Crystals that contain phosphorus: minimum direct gaps

For 8 crystals that contain phosphorus, the minimum direct gaps were calculated with revPBE, using PySCF 2.15.1. The results are collected in the table that follows. The geometries were not optimised in these calculations but taken from an earlier relaxation with PBE. The mean atomic mass is included for reference. It depends only on the formula and not on any calculation.

| crystal | structure | minimum direct gap (eV) | mean atomic mass (u) |
|---|---|---|---|
| GaIn5P6 | Pm | 0.5 | 69.1 |
| AlInAsP | P3m1 | 0.8 | 61.9 |
| B2SbP | P3m1 | 1.2 | 43.6 |
| GaP | wurtzite | 1.3 | 50.3 |
| B2PN | R3m | 1.5 | 16.7 |
| Al3InAsP3 | Pmm2 | 1.7 | 45.5 |
| Al3GaAsP3 | Pmm2 | 1.7 | 39.8 |
| GaAlP2 | P-4m2 | 1.9 | 39.7 |

Crystals with a higher mean atomic mass tend, on the whole, to have a smaller minimum direct gap. The tendency does not hold everywhere. For Al3InAsP3, the mean atomic mass is 45.5 u, above the 16.7 u of B2PN, but the minimum direct gap of Al3InAsP3, 1.7 eV, is larger than that of B2PN, 1.5 eV. The minimum direct gap ranges from 0.5 eV for GaIn5P6 to 1.9 eV for GaAlP2. Those 3 crystals that contain indium average 1.0 eV in minimum direct gap, while the remaining ones average 1.5 eV.